# Computed ionisation energy, surface energy and electron affinity of films with (110) faces

We calculated the ionisation energy, surface energy and electron affinity of 9 films with (110) faces with PBEsol. The calculations were run in VASP 6.6.1, and the results are collected in the table below.

| crystal | crystal structure | film | ionisation energy (eV) | surface energy (J/m²) | electron affinity (eV) |
|---|---|---|---|---|---|
| ZnGeP2(110) | I-42d | 7.7 Å | 5.3 | 0.862 | 4.70 |
| ScNiSb(110) | half-Heusler | 12.8 Å | 3.9 | 1.591 | 3.79 |
| Ga3AsP2(110) | Cmc2_1 | 7.6 Å | 5.4 | 0.708 | 3.80 |
| Cs2PdF6(110) | Fm-3m | 12.6 Å | 7.1 | 0.144 | 5.10 |
| ZnF2(110) | rutile | 6.7 Å | 8.4 | 0.418 | 5.09 |
| Li2S(110) | antifluorite | 16.1 Å | 5.4 | 0.575 | 2.01 |
| HfNiSi(110) | half-Heusler | 8.1 Å | 4.0 | 2.556 | 3.94 |
| YAl2N3(110) | Cmc2_1 | 15.0 Å | 3.8 | 1.733 | 1.63 |
| BPC2(110) | P222_1 | 11.4 Å | 5.0 | 2.090 | 4.68 |

Broadly, the surface energy moves against the ionisation energy: a higher ionisation energy mostly goes with a lower surface energy. One exception is HfNiSi(110). Its ionisation energy is higher than that of YAl2N3(110) (4.0 eV against 3.8 eV), yet its surface energy is higher (2.556 J/m² against 1.733 J/m²). BPC2(110) and ScNiSb(110) likewise go against the tendency. Of the two, BPC2(110) has the higher ionisation energy (5.0 eV, compared with 3.9 eV for ScNiSb(110)), and still its surface energy of 2.090 J/m² is higher than the 1.591 J/m² of ScNiSb(110). The highest ionisation energy in the table belongs to ZnF2(110) (8.4 eV). The lowest ionisation energy belongs to YAl2N3(110) (3.8 eV).